Longitudinal speed of sound and volume per atom of crystals that contain tellurium

The table below contains 14 crystals that contain tellurium. For each of them it gives the longitudinal speed of sound and volume per atom, which were calculated with Stillinger-Weber using LAMMPS 22 Jul 2025.

\begin{tabular}{lrr}
\hline
crystal & longitudinal speed of sound (km/s) & volume per atom (Å³) \\
\hline
Cd4HgTeSe4 (Cm) & 3.669 & 28.948 \\
Hg8Te6SeS (Amm2) & 2.871 & 31.767 \\
Cd2TeSe (P-4m2) & 3.702 & 30.734 \\
Zn2TeSe (R3m) & 4.724 & 25.637 \\
ZnCd3Hg4Te8 (Cm) & 3.094 & 33.087 \\
Hg2TeSe (R3m) & 2.878 & 30.837 \\
Zn3Hg3TeSe2S3 (P31m) & 4.019 & 24.881 \\
Zn3Cd2Te2Se3 (R3m) & 4.100 & 26.801 \\
CdTe (P3\_121) & 2.327 & 32.060 \\
Hg4Te2SeS (Cm) & 2.940 & 29.926 \\
Cd4TeSeS2 (Cm) & 4.197 & 27.661 \\
Zn3CdHg2Te6 (Cm) & 3.341 & 30.965 \\
Zn2CdHg2Te5 (Imm2) & 3.218 & 31.513 \\
Cd12Te2SeS9 (P31m) & 4.492 & 26.441 \\
\hline
\end{tabular}

ZnCd3Hg4Te8 has the largest volume per atom in this set, 33.087 Å³, while Zn3Hg3TeSe2S3 has the smallest, 24.881 Å³. Looking at the longitudinal speed of sound and the volume per atom side by side, one tends to fall as the other rises.

Not every pair follows the trend. Zn3CdHg2Te6, whose longitudinal speed of sound is higher than that of Hg4Te2SeS (3.341 km/s versus 2.940 km/s), has a volume per atom of 30.965 Å³, which is larger than the 29.926 Å³ found for Hg4Te2SeS. Another case is ZnCd3Hg4Te8, whose longitudinal speed of sound of 3.094 km/s is higher than the 2.871 km/s of Hg8Te6SeS, while its volume per atom, 33.087 Å³, is larger than the 31.767 Å³ of Hg8Te6SeS.